### Crystals that contain vanadium compared by net spin moments per atom

Using SIESTA and the AM05 method, we computed the net spin moments per atom for 10 crystals that contain vanadium, and the table gathers them in one place. The crystal structures used here had been relaxed beforehand with a different method, PBEsol. The mean atomic mass in the table is not a result of the calculations. It follows directly from the chemical formula.

| crystal | structure | mean atomic mass (u) | net moment per atom (μB) |
|---|---|---|---|
| VCrO4 | Pmn2_1 | 27.8 | 0.499 |
| Zr6Hf4VAlN12 | C2 | 62.8 | 0.051 |
| VO | rock salt | 33.5 | 0.000 |
| VAlFeCo | F-43m | 48.2 | 0.229 |
| VAl3O6 | R-3 | 22.8 | 0.200 |
| VS2 | Pnnm | 38.4 | 0.261 |
| TiVO4 | Cmmm | 27.1 | 0.166 |
| VNiSi | half-Heusler | 45.9 | 0.294 |
| VAl6GaO12 | R3 | 23.7 | 0.100 |
| VO2 | Imma | 27.6 | 0.318 |

In this table, the net spin moment per atom and the mean atomic mass show no clear relation to each other. No crystal here exceeds VCrO4 in net spin moment per atom, which reaches 0.499 μB, and none falls below VO, at 0.000 μB.